## Films with (110) faces: work function and density of states near the Fermi level

Calculations with PW91, performed in VASP 6.6.1, yield the work function and density of states near the Fermi level of the 11 films with (110) faces listed below. The geometries on which these values rest were obtained by relaxation with PBEsol.

| crystal | crystal structure | film | work function (eV) | DOS within 0.2 eV of the Fermi level (states/eV per atom) |
|---|---|---|---|---|
| ZrHfC2(110) | P4/mmm | 11.6 Å | 4.147 | 0.17 |
| HfTiC2(110) | P4/mmm | 8.9 Å | 4.054 | 0.17 |
| ZrHfN2(110) | P4/mmm | 11.3 Å | 2.294 | 0.32 |
| Ga2Cu(110) | antifluorite | 10.2 Å | 4.456 | 0.34 |
| BaGe2(110) | I4_1/amd | 8.3 Å | 3.154 | 0.43 |
| CoSi2(110) | fluorite | 11.3 Å | 4.908 | 0.46 |
| TiNbSi4(110) | F222 | 8.3 Å | 4.231 | 0.48 |
| Li2InPd(110) | F-43m | 6.7 Å | 3.762 | 0.52 |
| AlCoAgIr(110) | – | 8 Å, Ag at the surface | 4.829 | 0.98 |
| ScAg(110) | CsCl type | 7.2 Å | 3.538 | 1.21 |
| MgTi(110) | CsCl type | 9.4 Å | 3.626 | 1.38 |

Of all crystals listed, CoSi2(110) has the largest work function (4.908 eV) and ZrHfN2(110) the smallest (2.294 eV). Within this table, the work function and the density of states near the Fermi level show no clear relation.